Listed here are the work function and density of states near the Fermi level of 8 films that contain gold, as obtained from PBE calculations run in Quantum ESPRESSO.

```json
[
  {"crystal": "Cu2Au3(001)", "crystal structure": "–", "film": "10 Å, Cu at the surface", "work function (eV)": 4.231, "DOS within 0.2 eV of the Fermi level (states/eV per atom)": 0.314},
  {"crystal": "Fe2CuAuP2(001)", "crystal structure": "–", "film": "8 Å, P at the surface", "work function (eV)": 4.290, "DOS within 0.2 eV of the Fermi level (states/eV per atom)": 1.143},
  {"crystal": "YAuSn(10-10)", "crystal structure": "P6_3mc", "film": "4.1 Å", "work function (eV)": 4.322, "DOS within 0.2 eV of the Fermi level (states/eV per atom)": 1.032},
  {"crystal": "CuAuSb(100)", "crystal structure": "–", "film": "8 Å, Au at the surface", "work function (eV)": 4.455, "DOS within 0.2 eV of the Fermi level (states/eV per atom)": 0.323},
  {"crystal": "AuMo6(111)", "crystal structure": "–", "film": "13 Å, Au at the surface", "work function (eV)": 4.714, "DOS within 0.2 eV of the Fermi level (states/eV per atom)": 0.707},
  {"crystal": "AgAu2(0001)", "crystal structure": "–", "film": "7 Å, Au at the surface", "work function (eV)": 4.907, "DOS within 0.2 eV of the Fermi level (states/eV per atom)": 0.304},
  {"crystal": "Ag3Au2(0001)", "crystal structure": "–", "film": "12 Å, Au at the surface", "work function (eV)": 4.985, "DOS within 0.2 eV of the Fermi level (states/eV per atom)": 0.293},
  {"crystal": "AgAu4(001)", "crystal structure": "Immm", "film": "7.4 Å", "work function (eV)": 4.991, "DOS within 0.2 eV of the Fermi level (states/eV per atom)": 0.291}
]
```

As a rule, the density of states near the Fermi level is lower where the work function is larger, though the rule is not strict. The tendency does not hold for YAuSn(10-10) and Cu2Au3(001). With 4.322 eV against 4.231 eV, YAuSn(10-10) has the larger work function, but with 1.032 states/eV per atom against 0.314 states/eV per atom, its density of states near the Fermi level is higher. If we separate the 3 crystals that contain silver from the rest, their mean density of states near the Fermi level is 0.296 states/eV per atom, against 0.704 states/eV per atom for the rest.